### Lattice parameter c, mean nearest-neighbour distance, minimum direct gap and effective electron mass of crystals of space group P2

Here we collect 7 crystals of space group P2 together with their lattice parameter c, mean nearest-neighbour distance, minimum direct gap and effective electron mass. Every value was calculated with LDA, using SIESTA.

| crystal | c (Å) | mean nearest-neighbour distance (Å) | minimum direct gap (eV) | electron mass (mₑ) |
|---|---|---|---|---|
| AlCuW2O8 | 4.8641 | 1.8622 | 0.87 | 1.97 |
| InCuW2O8 | 4.9530 | 1.8892 | 0.76 | 1.74 |
| MgZnW2O8 | 4.8796 | 1.8661 | 3.12 | 1.61 |
| AuW2SbO8 | 5.4335 | 1.8859 | 1.35 | 1.57 |
| MgZnMo2O8 | 4.8482 | 1.8547 | 2.32 | 1.38 |
| AuMo2SbO8 | 5.3957 | 1.8803 | 0.78 | 1.23 |
| ZrHfTiSiO8 | 5.5097 | 1.8674 | 2.65 | 0.92 |

If we compare two crystals, the one with the larger mean nearest-neighbour distance will in most cases also have the larger lattice parameter c. InCuW2O8 and ZrHfTiSiO8 go against this. Although InCuW2O8 has the larger mean nearest-neighbour distance of the two (1.8892 Å and 1.8674 Å), its lattice parameter c of 4.9530 Å is smaller than the 5.5097 Å of ZrHfTiSiO8.